This table lists the degree of spin polarisation near the Fermi level and formation energy of 13 crystals that contain vanadium, as calculated with PBE+D3(BJ) in GPAW.

\begin{tabular}{lrrr}
\hline
crystal & structure & degree of spin polarisation (\%) & formation energy (eV/atom) \\
\hline
HfVS4 & P-6m2 & 52 & -1.16 \\
ScVAs3I3 & Pm & 68 & -0.50 \\
VInAs2Cl2 & Amm2 & 18 & -0.44 \\
HfTaVSe6 & R3 & 42 & -0.91 \\
VSnS4 & P-6m2 & 53 & -0.54 \\
Zr2VSe4S2 & C2/m & 79 & -1.17 \\
ScVAs2I2 & Cm & 59 & -0.66 \\
V2Te3Se & P3m1 & 30 & -0.39 \\
TiVTe4 & P2/m & 37 & -0.50 \\
VNiS4 & P-6m2 & 36 & -0.58 \\
ZrVSe3S & P3m1 & 57 & -1.06 \\
HfVSe4 & P-3m1 & 62 & -0.95 \\
VPBr & P6\_3mc & 26 & -0.43 \\
\hline
\end{tabular}

In most cases, the crystals whose formation energy is higher have a lower degree of spin polarisation near the Fermi level. One exception is ScVAs3I3: its formation energy is higher than that of HfVS4 (-0.50 eV/atom against -1.16 eV/atom), yet its degree of spin polarisation near the Fermi level is higher (68 % against 52 %).